## Surface energy, ionisation energy and band gap of selected films that contain sulfur

The surface energy, ionisation energy and band gap of 9 films that contain sulfur were calculated with r2SCAN+rVV10, using the unnamed code, and are collected in the table.

```
crystal         crystal structure    film  surface energy (J/m²)  ionisation energy (eV)  band gap (eV)
Bi2SO2(100)                  Pnnm   7.6 Å                   0.74                     5.1           1.96
MgCdS2(11-20)                P3m1  10.2 Å                   0.64                     6.5           2.84
CuSbS2(100)                  Pnma  12.0 Å                   0.63                     5.1           0.32
CdS(11-20)               wurtzite  10.3 Å                   0.55                     6.3           2.15
SnPbSeS(11-20)                R3m   6.4 Å                   0.54                     4.3           0.41
Pb3SeS2(010)                 Immm   9.0 Å                   0.41                     4.6           1.14
CdPbSeS(11-20)                R3m  10.4 Å                   0.41                     5.4           1.87
PbS(001)                rock salt  18.1 Å                   0.34                     4.6           1.39
KCSN(010)                    Pbcm   6.6 Å                   0.28                     6.4           4.80
```

- Crystals with a larger band gap mostly have a higher ionisation energy as well.
- Pb3SeS2(010) and CuSbS2(100) go against this: Pb3SeS2(010) has the larger band gap (1.14 eV against 0.32 eV), yet its ionisation energy is lower (4.6 eV against 5.1 eV).
- The 4 crystals that contain lead have a mean ionisation energy of 4.7 eV. The others average 5.9 eV.
- The highest ionisation energy belongs to MgCdS2(11-20) (6.5 eV) and the lowest to SnPbSeS(11-20) (4.3 eV).